# Calculated transverse speed of sound, volume per atom and shear modulus for crystals that contain bismuth

Using the unnamed code with PBE, the transverse speed of sound, volume per atom and shear modulus were calculated for 9 crystals that contain bismuth, and the results are collected in the table below. The mean atomic mass is included for comparison. It is found from the formula rather than from the calculations.

```
crystal            mean atomic mass (u)  transverse speed of sound (km/s)  volume per atom (Å³)  shear modulus (GPa)
KSn2BiO6 (Fm-3m)                     58                               3.4                  13.7                   80
V3Bi3N8 (Pm)                         64                               1.9                  16.8                   22
CaLaBi2O6 (Fm-3m)                    69                               2.4                  17.1                   40
AlInBiP (R3m)                        95                               2.1                  29.6                   24
AlInBiAs (R3m)                      106                               2.0                  31.3                   23
GaIn4Bi5 (I-4m2)                    157                               1.4                  38.9                   13
TlBiTe2 (R-3m)                      167                               1.5                  36.3                   17
LuScPt2Bi2 (R3m)                    171                               1.9                  24.1                   40
Bi5Sb3 (R3m)                        176                               1.4                  35.2                   16
```

Of the crystals in the table, KSn2BiO6 has the highest shear modulus, at 80 GPa, and GaIn4Bi5 has the lowest shear modulus, at 13 GPa. Crystals with a higher shear modulus mostly have a higher transverse speed of sound as well, although this is a tendency and not a strict rule. LuScPt2Bi2 and AlInBiP go against this tendency. LuScPt2Bi2 has the higher shear modulus of the two (40 GPa against 24 GPa), but its transverse speed of sound (1.9 km/s) is lower than that of AlInBiP (2.1 km/s).